### Crystals that contain tantalum and their Young's modulus, maximum zone-centre phonon frequency without LO shift, formation energy and bulk modulus

Below you'll find 14 crystals that contain tantalum with their Young's modulus, maximum zone-centre phonon frequency without LO shift, formation energy and bulk modulus. These are calculated values. The method was MACE-MPA-0, run in MACE.

| crystal | structure | Young's modulus (GPa) | max. phonon at Γ, no LO shift (cm⁻¹) | formation energy (eV/atom) | bulk modulus (GPa) |
|---|---|---|---|---|---|
| TaGe | P6_3/mmc | 45.66 | 223.33 | 0.417 | 115 |
| TaIrWMo | F-43m | 116.79 | 186.27 | -0.090 | 277 |
| TaSi2SbO8 | I-4m2 | 178.25 | 961.97 | -2.511 | 195 |
| Ti2TaAl3 | Pmmm | 178.63 | 291.55 | -0.360 | 146 |
| Ta4Co7Cu | C2/m | 204.96 | 355.96 | -0.168 | 231 |
| Ta4Cr2N3 | C2/m | 212.18 | 488.63 | -0.683 | 197 |
| TaGaO4 | P2/c | 212.58 | 796.21 | -2.596 | 185 |
| Ta3NbC4 | P-6m2 | 218.33 | 541.02 | -0.460 | 298 |
| TaNbAl2O8 | Pnc2 | 276.55 | 798.23 | -3.002 | 217 |
| TaCo3Ir3Mo | Amm2 | 344.81 | 210.21 | -0.287 | 288 |
| TaIr2W | P4/mmm | 385.93 | 171.89 | -0.434 | 317 |
| TaNb5N6 | P-62m | 462.04 | 596.56 | -1.087 | 406 |
| TiTaWC3 | Imm2 | 488.15 | 638.33 | -0.552 | 338 |
| Zr2Ta3C5 | R-3m | 511.94 | 656.01 | -0.756 | 328 |

Crystals with a higher formation energy mostly have a lower maximum zone-centre phonon frequency without LO shift. It is a tendency, not a strict rule. TaGe and TaIr2W go against this. TaGe has the higher formation energy, 0.417 eV/atom against -0.434 eV/atom. Yet its maximum zone-centre phonon frequency without LO shift is higher, 223.33 cm⁻¹ against 171.89 cm⁻¹. The formation energy ranges from -3.002 eV/atom for TaNbAl2O8 to 0.417 eV/atom for TaGe. For the 3 crystals that contain oxygen, I get a mean formation energy of -2.703 eV/atom. The remaining ones give -0.405 eV/atom. Keep in mind that these calculations say nothing about whether each crystal can actually be made. A few are known only on paper.